Using VASP and rev-vdW-DF2, I worked out the mean nearest-neighbour distance, formation energy and density of 10 crystals of four elements. The results are gathered in the table. The mean atomic mass in the table follows from the formula alone, not from any calculation.

\begin{tabular}{lrrrr}
\hline
crystal & mean nearest-neighbour distance (Å) & formation energy (eV/atom) & mean atomic mass (u) & density (g/cm³) \\
\hline
InSnBiTe4 (R3m) & 3.0671 & -0.2545 & 136 & 6.9 \\
AlAuBi2Se5 (P3m1) & 2.7672 & -0.3302 & 115 & 7.8 \\
GaInGe2Se5 (P3m1) & 2.7021 & -0.3559 & 81 & 5.7 \\
Ta2W2Te7Se (Pm) & 2.7020 & -0.2362 & 142 & 9.2 \\
HfPt3Te4Se4 (P3m1) & 2.6129 & -0.4734 & 133 & 9.0 \\
Ti2VWSi8 (C222) & 2.5014 & -0.4563 & 46 & 5.7 \\
PtGe2Se2S4 (P-3m1) & 2.4683 & -0.2980 & 70 & 5.7 \\
NiCuTeSe (Pmm2) & 2.4401 & -0.1103 & 82 & 7.0 \\
Re2Mo2SeS7 (P3m1) & 2.4176 & -0.6766 & 72 & 6.7 \\
Ni2AsPSe6 (Cm) & 2.3524 & -0.1358 & 70 & 5.5 \\
\hline
\end{tabular}

The highest formation energy in the table belongs to NiCuTeSe, at -0.1103 eV/atom, and the lowest to Re2Mo2SeS7, at -0.6766 eV/atom. There is no obvious pattern connecting the formation energy with the mean atomic mass in this set.